The table below contains 10 crystals that contain aluminium, together with their maximum zone-centre phonon frequency without LO shift, minimum optical phonon frequency, density and volume per atom as calculated in UPET with PET-MAD-S 1.6+D3(BJ).

```
crystal      structure  max. phonon at Γ, no LO shift (cm⁻¹)  min. optical phonon at Γ (cm⁻¹)  density (g/cm³)  volume per atom (Å³)
AlGa4Sb3AsP         Cm                                345.06                               55            5.090                  25.3
Al3SbAs2          Imm2                                355.36                               77            3.967                  24.6
Al2SbAs            R3m                                357.74                               60            4.039                  25.8
Al2InP3          I-4m2                                438.59                               88            3.318                  21.8
AlSe              C2/m                                452.46                              113            3.361                  26.2
YSc2AlN4          P2/m                                704.31                             −136            4.759                  11.4
Ga3AlN4          P-43m                                715.79                              198            5.497                  11.0
Al5GaN6           P31m                                734.32                              213            3.815                  10.5
AlGa3TlN5          R3m                                777.07                               51            6.981                  12.1
Al4N3F3             C2                                860.71                              158            3.584                   9.6
```

As a general tendency, the volume per atom is smaller where the maximum zone-centre phonon frequency without LO shift is higher. An exception is found in AlSe and Al3SbAs2: although the maximum zone-centre phonon frequency without LO shift of AlSe is higher (452.46 cm⁻¹ against 355.36 cm⁻¹), its volume per atom is larger than that of Al3SbAs2 (26.2 Å³ against 24.6 Å³). Of all crystals listed, AlSe has the largest volume per atom (26.2 Å³), while Al4N3F3 has the smallest (9.6 Å³). A remark on the table: any negative phonon frequency represents an imaginary one. The structure in question is therefore not stable as given.